**Mean nearest-neighbour distance and band gap for a set of films that contain indium**

The following table contains the mean nearest-neighbour distance and band gap of 11 films that contain indium. All values are calculated, using PBEsol in VASP 6.6.1.

```
crystal            crystal structure    film  mean nearest-neighbour distance (Å)  band gap (eV)
AlGa2In2P5(11-20)                R3m   4.0 Å                                2.333            1.9
In2O3(0001)                     R-3c   9.7 Å                                2.083            1.4
Sc2InN3(001)                    Immm   9.6 Å                                2.140            0.7
Al2In2AsN3(010)                   Cm   8.8 Å                                2.001            0.6
Sc2Al2InN5(100)                 C2/m  17.6 Å                                2.056            0.5
Ga4InP5(010)                      Cm   5.8 Å                                2.353            0.4
AlIn2Sb2N(100)                 I-4m2   4.1 Å                                2.364            0.0
ScGaInN3(11-20)                 P3m1   4.8 Å                                2.068            0.0
In2Ni3Bi2(001)                  C2/m  10.2 Å                                2.569            0.0
YSc3In2N6(100)                  C2/m  14.6 Å                                2.200            0.0
Ga2InN3(10-10)                 P-3m1  10.7 Å                                1.950            0.0
```

The table does not suggest any clear connection between the band gap and the mean nearest-neighbour distance.